## Calculated Young's modulus and Debye temperature of crystals of two elements

This table holds 12 crystals of two elements. For each one it gives the Young's modulus and Debye temperature, as calculated with PET-MAD-S 1.6 in UPET.

```
crystal  structure  Young's modulus (GPa)  elastic Debye temperature (K)
CaCd     CsCl type                  50.53                            229
ThSc        P4/mmm                  61.85                            188
CaTe     rock salt                  65.25                            257
LiPb        P4/mmm                  28.18                            135
SiSn     rock salt                  60.41                            242
CuIr       WC type                 244.53                            339
WMo2          Fmmm                 271.32                            377
SnTe     rock salt                  51.22                            186
FeS2          Pa-3                 293.64                            688
VPt2          Immm                 261.08                            333
ZnTe        P6_422                  76.97                            249
SiC           P3m1                 387.11                           1080
```

In most cases, a crystal with a higher Debye temperature also has a higher Young's modulus. This is a tendency, not a law. Compare CaCd and ThSc: Debye temperature 229 K and 188 K, Young's modulus 50.53 GPa and 61.85 GPa. Here the crystal with the higher Debye temperature has the lower Young's modulus, against the trend. The Debye temperature is highest for SiC (1080 K) and lowest for LiPb (135 K).